### Calculated densities of states near the Fermi level of crystals of three elements

For 11 crystals of three elements, the densities of states near the Fermi level were calculated with PBE in FLEUR and are given in the table. The geometries used here come from an earlier relaxation with r2SCAN. The mean atomic mass column is derived from the formula, not from the calculations.

| crystal | structure | DOS within 0.2 eV of the Fermi level (states/eV per atom) | mean atomic mass (u) |
|---|---|---|---|
| TiMoSi2 | Pmm2 | 0.47 | 50.0 |
| ScRuGe | P-62m | 0.31 | 72.9 |
| TaW2N3 | R32 | 0.46 | 98.4 |
| LuPtSn | P-62m | 0.33 | 162.9 |
| ZrTiN2 | P4/mmm | 0.42 | 41.8 |
| GaInP2 | P4/mmm | 0.33 | 61.6 |
| GaInBi2 | P4/mmm | 0.52 | 150.6 |
| Hf3Cu4Ge2 | P-62m | 0.32 | 103.9 |
| GaInSb2 | P4/mmm | 0.49 | 107.0 |
| YCdGe | P6_3/mmc | 0.50 | 91.3 |
| GaInAs2 | P4/mmm | 0.39 | 83.6 |

No clear trend links the density of states near the Fermi level to the mean atomic mass here.